Listed below are 9 point defects in crystals that contain silicon, each with its maximum atomic spin moment and gap between filled and empty levels as calculated with vdW-DF2 in SIESTA 5.4.2. The crystal structures had been relaxed with r2SCAN before these calculations.

| crystal | crystal structure | defect | max. spin moment of an atom (μB) | gap between filled and empty levels (eV) |
|---|---|---|---|---|
| SiGe3Sn2N8 | R3m | Sn vacancy (4-fold site), cell of 27 atoms | 0.700 | 0.0 |
| Si | diamond | Co-doped, cell of 32 atoms | 0.601 | 0.0 |
| In2Si2O7 | C2/m | Zn-doped, cell of 33 atoms | 0.153 | 0.0 |
| YScSiO5 | C2 | Y interstitial, cell of 33 atoms | 0.535 | 0.1 |
| MgSiAs2 | I-42d | Ge-doped, cell of 32 atoms | 0.465 | 0.2 |
| CdSiN2 | Pna2_1 | C-doped, cell of 32 atoms | 0.416 | 0.2 |
| SiGe3O8 | C2 | 8.33% Bi | 0.261 | 0.5 |
| Si2Ge3SnN8 | Pm | N interstitial, cell of 29 atoms | 0.521 | 0.9 |
| Si3N4 | P31c | C-doped, cell of 28 atoms | 0.734 | 1.2 |

Across these crystals, the maximum atomic spin moment does not follow the gap between filled and empty levels in any evident way. Averaged over the 4 crystals that contain nitrogen, the gap between filled and empty levels comes to 0.6 eV, while the others average 0.2 eV.